Point defects in crystals that contain tellurium compared by change in volume per atom and distance to the site's neighbours

The table below lists the change in volume per atom and distance to the site's neighbours of 14 point defects in crystals that contain tellurium, all calculated with SevenNet-0 in SevenNet 0.13.0.

```
crystal      crystal structure                                              defect  change in volume (%)  mean distance to neighbours (Å)
GaIn4Te5                  R-3m                                              20% Br                  3.30                            3.254
HgTe               zinc blende                                             12.5% I                  2.07                            3.177
Ca2TeSe                   R-3m                          Cl-doped, cell of 28 atoms                  0.14                            3.147
ScTe                  P6_3/mmc                                             6.25% Y                  0.48                            3.122
Cd3TeSeS                  P3m1                                             16.7% I                  2.57                            3.056
Mg5Te3Se2                 R-3m                          Hg-doped, cell of 30 atoms                  1.02                            3.001
Mg3PbTe2Se2                R3m                          Ag-doped, cell of 32 atoms                  0.16                            2.928
Mg2ZnCdTe4                  Cm                                              25% In                  1.55                            2.914
MgCdTe2                   P3m1                          Bi-doped, cell of 36 atoms                  0.40                            2.844
ZnTe                       R3m       25% Cl, +2% biaxial strain in the (111) plane                 -0.42                            2.835
Li8TeS3                  Pm-3m                          Br-doped, cell of 48 atoms                 -0.02                            2.733
HgZnTe2                   P3m1                                             16.7% P                 -5.34                            2.537
MgTe                  wurtzite  12.5% P, −0.75% biaxial strain in the (0001) plane                 -2.53                            2.508
ZnCd2TeSeS                Pmm2                           N-doped, cell of 24 atoms                 -3.99                            2.108
```

At the top end for distance to the site's neighbours is GaIn4Te5 with 20% Br with 3.254 Å. At the bottom is N-doped ZnCd2TeSeS with 2.108 Å. Broadly, the crystals with a larger distance to the site's neighbours are the ones with a larger change in volume per atom, though there are exceptions. Cl-doped Ca2TeSe doesn't fit that tendency. Its distance to the site's neighbours is larger than that of Mg2ZnCdTe4 with 25% In (3.147 Å against 2.914 Å), yet its change in volume per atom is smaller (0.14 % against 1.55 %). Averaged over the 4 crystals that contain zinc, the distance to the site's neighbours is 2.599 Å, compared with 2.977 Å for the others.